Results for crystals that contain cadmium: mean nearest-neighbour distance, band gap and formation energy

My calculations with PBE in Quantum ESPRESSO 7.5 gave the mean nearest-neighbour distance, band gap and formation energy of the 10 crystals that contain cadmium shown in the table. The column with the mean atomic mass only depends on the formula, so it is not a calculated result.

```
crystal          structure  mean atomic mass (u)  mean nearest-neighbour distance (Å)  band gap (eV)  formation energy (eV/atom)
Cd6PbS7                R3m                  79.0                                 2.59           1.07                       -0.59
CdCo2O4             spinel                  42.0                                 1.97           0.75                       -1.05
Cd12Te2Se9S             Cm                  97.8                                 2.68           0.49                       -0.58
CdTe             NiAs type                 120.0                                 3.08           0.00                       -0.25
SrCd2Si2             P-3m1                  73.7                                 2.79           0.00                       -0.01
CdHF          half-Heusler                  44.1                                 2.33           2.15                       -0.80
MnCdSe2              I-42d                  81.3                                 2.56           1.19                       -0.55
CdCu6Cl8             Fm-3m                  51.8                                 2.59           0.25                       -0.39
Cs2Cd2Br3Cl3         P-6m2                  83.7                                 2.96           3.11                       -1.45
GaIn3Cd2O8            R-3m                  54.8                                 2.12           0.97                       -1.48
```

In general I found that a larger mean nearest-neighbour distance goes together with a higher mean atomic mass, but not in every case. An example that breaks the pattern is SrCd2Si2 compared with MnCdSe2. Its mean nearest-neighbour distance (2.79 Å) is larger than that of MnCdSe2 (2.56 Å), and still its mean atomic mass (73.7 u) is lower than the 81.3 u of MnCdSe2. The mean nearest-neighbour distance ranges from 1.97 Å for CdCo2O4 to 3.08 Å for CdTe.

I should mention that PBE usually gives band gaps that are smaller than the measured values.